# Calculated distance to the site's neighbours and change in volume per atom for point defects in crystals that contain gallium

For this exercise we calculated the distance to the site's neighbours and change in volume per atom of 9 point defects in crystals that contain gallium with PBE, using VASP 6.6.1, and collected the results in the table.

\begin{tabular}{lrrrr}
\hline
crystal & crystal structure & defect & mean distance to neighbours (Å) & change in volume (\%) \\
\hline
AlGa2N3 & R3 & 8.33\% S & 2.3165 & 6.8 \\
Ta3Ga2 & P4/mbm & 25\% Si & 2.6275 & -1.4 \\
GaAgO2 & P6\_3/mmc & 25\% N & 2.0473 & 0.3 \\
AlGa3O6 & R3 & Cd-doped, cell of 40 atoms & 2.2175 & 3.6 \\
Al4GaInN6 & Cm & 16.7\% S & 2.3710 & 11.7 \\
GaIn2N3 & P3m1 & 25\% Pb & 2.2991 & 3.8 \\
AlGaIn3Sb5 & Cm & Cd-doped, cell of 30 atoms & 2.8215 & -1.0 \\
AlGaIn2O6 & P-6m2 & Cd-doped, cell of 30 atoms & 2.3024 & 0.8 \\
GaAlSb2 & P-4m2 & Pb-doped, cell of 32 atoms & 2.9674 & 2.6 \\
\hline
\end{tabular}

- Of the crystals in the table, Al4GaInN6 with 16.7% S has the largest change in volume per atom, 11.7 %, and Ta3Ga2 with 25% Si has the smallest, −1.4 %.
- In this table the change in volume per atom and the distance to the site's neighbours show no clear relation to each other.
- Averaged over the 3 crystals that contain nitrogen, the change in volume per atom is 7.4 %. For the remaining crystals the average is 0.8 %.